This table holds calculated formation energy and Young's modulus for 10 crystals of space group I-42d. The method is HSE06, and the program is VASP 6.6.1.

```
crystal  formation energy (eV/atom)  Young's modulus (GPa)
CdSiP2                      -0.2663                  111.6
Ga2SiS                      -0.3157                  101.9
Ga2SiSe                     -0.3073                   94.3
CdSiAs2                     -0.2106                   92.1
MgSiAs2                     -0.4132                   84.1
CdSiSb2                      0.0050                   69.8
MgSnAs2                     -0.4069                   66.5
AlAgTe2                     -0.4990                   47.6
Cd2SeS                      -0.7478                   47.4
Cd2TeS                      -0.6446                   44.4
```

A higher formation energy tends to go with a higher Young's modulus. CdSiSb2 and Ga2SiS break the pattern. The formation energy of CdSiSb2 is higher (0.0050 eV/atom against -0.3157 eV/atom), but its Young's modulus is lower (69.8 GPa against 101.9 GPa). The 6 entries that contain silicon average -0.2514 eV/atom in formation energy, against -0.5746 eV/atom for all other entries. Of all entries, CdSiSb2 has the highest formation energy (0.0050 eV/atom) and Cd2SeS the lowest (-0.7478 eV/atom).